## Calculated surface energy and mean nearest-neighbour distance of films that contain nickel

The table below lists the surface energy and mean nearest-neighbour distance of 10 films that contain nickel, as calculated with r2SCAN in the unnamed plane-wave code.

| crystal | crystal structure | film | surface energy (J/m²) | mean nearest-neighbour distance (Å) |
|---|---|---|---|---|
| Ni4Mo(100) | I4/m | 8.5 Å | 3.1 | 2.43 |
| HfNi2Si2(100) | I4/mmm | 7.4 Å | 2.4 | 2.34 |
| Al2NiRu(110) | P4/mmm | 10.5 Å | 2.1 | 2.49 |
| Ni2Pd4Si3(010) | Amm2 | 15.9 Å | 2.0 | 2.35 |
| NbAl5Ni2(100) | I4/mmm | 5.9 Å | 1.9 | 2.47 |
| NiPd2IrGe2(010) | P2_1/m | 7.5 Å | 1.6 | 2.41 |
| ThNi(100) | Pnma | 20.8 Å | 1.5 | 2.77 |
| Ni3S2(0001) | R32 | 7.1 Å | 1.4 | 2.20 |
| Y2ZnNiO6(11-20) | R-3 | 8.1 Å | 1.3 | 1.94 |
| NiAg2Sn(100) | Pmn2_1 | 9.1 Å | 0.8 | 2.70 |

In this set, the mean nearest-neighbour distance is largest for ThNi(100) and smallest for Y2ZnNiO6(11-20), with values of 2.77 Å and 1.94 Å. Within this table, the surface energy gives no clear indication of the mean nearest-neighbour distance.